Crystals of space group P3m1: density and formation energy

For 10 crystals of space group P3m1, the table gives the density and formation energy that UPET yields at the PET-OMAD-S level.

<table>
<tr><th>crystal</th><th>density (g/cm³)</th><th>formation energy (eV/atom)</th></tr>
<tr><td>SiSn2C</td><td>5.97</td><td>0.517</td></tr>
<tr><td>NbVSi</td><td>6.11</td><td>0.034</td></tr>
<tr><td>InBiS2</td><td>4.33</td><td>-0.118</td></tr>
<tr><td>Ga2In4Sb3P3</td><td>5.26</td><td>-0.134</td></tr>
<tr><td>Ga3AlAs4</td><td>4.88</td><td>-0.336</td></tr>
<tr><td>TaWC</td><td>16.15</td><td>-0.374</td></tr>
<tr><td>ZnBeCd4Te4Se2</td><td>5.66</td><td>-0.382</td></tr>
<tr><td>HfAlCN</td><td>8.73</td><td>-0.443</td></tr>
<tr><td>Zn3TeS2</td><td>4.88</td><td>-0.621</td></tr>
<tr><td>MgPbSe2</td><td>5.10</td><td>-0.717</td></tr>
</table>

The formation energy reaches its maximum for SiSn2C (0.517 eV/atom) and its minimum for MgPbSe2 (-0.717 eV/atom). In this table, the density and the formation energy show no clear relation.